**Net spin moment per atom, mean nearest-neighbour distance and minimum optical phonon frequency in a set of crystals of three elements**

The table below lists the net spin moment per atom, mean nearest-neighbour distance and minimum optical phonon frequency of 8 crystals of three elements, and every value in it was calculated with r2SCAN in the unnamed code.

```
crystal	structure	net moment per atom (μB)	mean nearest-neighbour distance (Å)	min. optical phonon at Γ (cm⁻¹)
MnFeF6	R-3	1.12	1.912	-403.1
MnPd2Ge	Heusler	1.08	2.679	102.0
MnSnO3	R-3	1.00	2.059	136.2
MnNiF6	R-3	0.62	1.836	142.7
Li2MnN2	P-3m1	0.60	1.944	327.3
NbVC2	P-6m2	0.32	2.076	280.2
Na3CrF6	P-31c	0.30	2.016	69.5
Na3CrCl6	P-31c	0.30	2.486	43.0
```

It can also help to split the table into groups. The 5 crystals that contain manganese have a mean net spin moment per atom of 0.88 μB, while the rest have a mean of 0.31 μB. It is worth checking whether the net spin moment per atom and the mean nearest-neighbour distance are related, but in this table there is no clear connection between them. Here is a point that often confuses beginners. When a table of phonon frequencies shows a negative number, it is reporting an imaginary frequency, and an imaginary frequency means that the structure is not stable in the form shown.